This section reports the density and volume per atom of 9 crystals that contain zirconium. The values were computed at the PET-OMAD-S level using UPET. The column of mean atomic masses is derived from the formula, not from the calculations.

```
crystal             mean atomic mass (u)  density (g/cm³)  volume per atom (Å³)
Zr3P2S3 (P-62m)                       54            4.684                 19.13
Zr2Cu (C2/m)                          82            7.261                 18.75
ZrTiSn2O6 (P4/mmm)                    47            6.036                 13.00
Zr2CN (C2/m)                          52            7.066                 12.25
ZrHfTi2O8 (I-4)                       41            6.497                 10.51
ZrHf (P-3m1)                         135           10.256                 21.83
ZrSe (WC type)                        85            7.271                 19.43
ZrTaAl2 (P4/mmm)                      82            7.753                 17.46
ZrHfC2 (I4_1/amd)                     73            9.765                 12.49
```

The density ranges from 4.684 g/cm³ for Zr3P2S3 to 10.256 g/cm³ for ZrHf. The table shows a tendency for the density to grow as the mean atomic mass grows. The tendency does not hold for Zr3P2S3 and ZrHfTi2O8: Zr3P2S3 has the higher mean atomic mass, 54 u against 41 u, but a lower density, 4.684 g/cm³ against 6.497 g/cm³. The heavier atoms of Zr3P2S3 would, taken alone, make it denser than ZrHfTi2O8. Its atoms, however, take up more room. The volume per atom is 19.13 Å³ for Zr3P2S3 and 10.51 Å³ for ZrHfTi2O8. Since density is mean atomic mass over volume per atom, this difference decides the outcome. ZrSe and ZrHfC2 form a second exception. ZrSe has the higher mean atomic mass of the two, at 85 u against 73 u. Its density, however, is lower than that of ZrHfC2, at 7.271 g/cm³ against 9.765 g/cm³. The density of ZrSe is lower than that of ZrHfC2 despite its heavier atoms. The explanation lies in the volume per atom. For ZrSe it is 19.43 Å³, and for ZrHfC2 it is 12.49 Å³. Density is the mean atomic mass divided by this volume, so the larger volume of ZrSe accounts for the difference. The 3 crystals that contain hafnium have a mean density of 8.839 g/cm³. For the others, the mean is 6.678 g/cm³.